# Crystals that contain tin compared by volume per atom and formation energy

Using PET-OMat-S in UPET, volume per atom and formation energy were calculated for 16 crystals that contain tin, and the table gives the results. The mean atomic mass is not a result of the calculations but follows directly from the formula.

```
crystal             volume per atom (Å³)  formation energy (eV/atom)  mean atomic mass (u)
SrMg2SnH8 (P-3m1)                 16.590                       0.062                    22
HfSn3S8 (R-3m)                    24.170                      -0.639                    66
Ni2CuSn (F-43m)                   13.385                      -0.057                    75
CuAgPdSn (F-43m)                  16.730                      -0.141                    99
Sn2TeS (C2/m)                     28.836                      -0.328                    99
GeSn2 (P-3m1)                     32.328                       0.044                   103
Ni2HgSn (P-3m1)                   17.546                      -0.054                   109
LaGeSn (I-4m2)                    27.754                      -0.598                   110
Ag3Sn (Pmmn)                      19.461                      -0.024                   111
PdSn (NiAs type)                  20.720                      -0.506                   113
Cu2SnBi (Pmmn)                    21.527                       0.164                   114
SnSb2Te4 (I-4m2)                  34.277                      -0.088                   125
GeSnBi2Sb2Te8 (P2)                35.207                      -0.094                   134
AuSn2Sb2 (Aea2)                   26.783                       0.003                   136
SnBi (R-3m)                       30.052                       0.111                   164
GeSnPb6 (P-42m)                   39.932                       0.256                   179
```

- At the top of the range, GeSnPb6 reaches a volume per atom of 39.932 Å³. At the bottom stands Ni2CuSn with 13.385 Å³.
- Crystals with a larger volume per atom mostly have a higher mean atomic mass as well, though not without exceptions.
- Sn2TeS runs against this: its volume per atom is larger than that of PdSn (28.836 Å³ against 20.720 Å³), yet its mean atomic mass, 99 u, is lower than the 113 u of PdSn.
- SrMg2SnH8 and CuAgPdSn have nearly the same volume per atom, 16.590 Å³ and 16.730 Å³, yet clearly different values of mean atomic mass: 22 u and 99 u.
- The 4 crystals that contain germanium have a mean volume per atom of 33.805 Å³, the others one of 22.506 Å³.